Crystals that contain carbon: bulk modulus, longitudinal speed of sound and elastic constant C13

Values of bulk modulus, longitudinal speed of sound and elastic constant C13 for 18 crystals that contain carbon are given below. They were computed with UPET 0.3.1 using PET-OMat-S.

| crystal | structure | bulk modulus (GPa) | longitudinal speed of sound (km/s) | C13 (GPa) |
|---|---|---|---|---|
| GaMo2C | R3m | 183.11 | 6.009 | 148.11 |
| Zr2Nb4C3 | P-3m1 | 179.20 | 6.062 | 102.93 |
| Ti2MoSiC2 | P-6m2 | 206.04 | 8.127 | 147.65 |
| Zr2Nb3C2N3 | R3m | 253.89 | 7.664 | 180.00 |
| TaV2C3 | P-62c | 293.68 | 7.491 | 160.79 |
| Si4PbC5 | I-4 | 178.57 | 8.307 | 111.28 |
| VTlC2 | R3m | 113.65 | 4.687 | 56.02 |
| Ti2VC2N | I4mm | 265.23 | 9.714 | 128.14 |
| Si6SnC | R3m | 90.27 | 6.966 | 44.72 |
| ZrNbSiC | R3m | 156.07 | 5.821 | 125.83 |
| Ta3Nb5C8 | P3m1 | 270.18 | 6.375 | 157.95 |
| Ge5Sn2C | R3m | 58.68 | 4.454 | 28.28 |
| Zr5CN4 | I4/m | 233.63 | 7.734 | 111.90 |
| TaVWC2 | R3m | 268.80 | 5.990 | 192.30 |
| ZrNb3Mo2C3 | P3m1 | 201.94 | 6.280 | 128.66 |
| Ge4SnC | P3m1 | 59.30 | 4.221 | 39.24 |
| TaNb3C4 | R-3m | 292.49 | 7.394 | 208.16 |
| TaNbC | P3m1 | 219.83 | 5.623 | 133.15 |

Bulk modulus ranges from 58.68 GPa for Ge5Sn2C to 293.68 GPa for TaV2C3. The data show a general tendency for bulk modulus to increase as elastic constant C13 increases. GaMo2C departs from the tendency relative to Ti2VC2N: elastic constant C13 148.11 GPa against 128.14 GPa, bulk modulus 183.11 GPa against 265.23 GPa. Its bulk modulus is thus lower although its elastic constant C13 is higher. Crystals that contain tin (3 entries) have a mean bulk modulus of 69.42 GPa, the others one of 221.09 GPa. Similar elastic constant C13 does not imply similar bulk modulus: Ti2VC2N has 128.14 GPa and 265.23 GPa, ZrNbSiC has 125.83 GPa and 156.07 GPa.

These calculations do not show whether all of these crystals can be made. Some exist only on paper.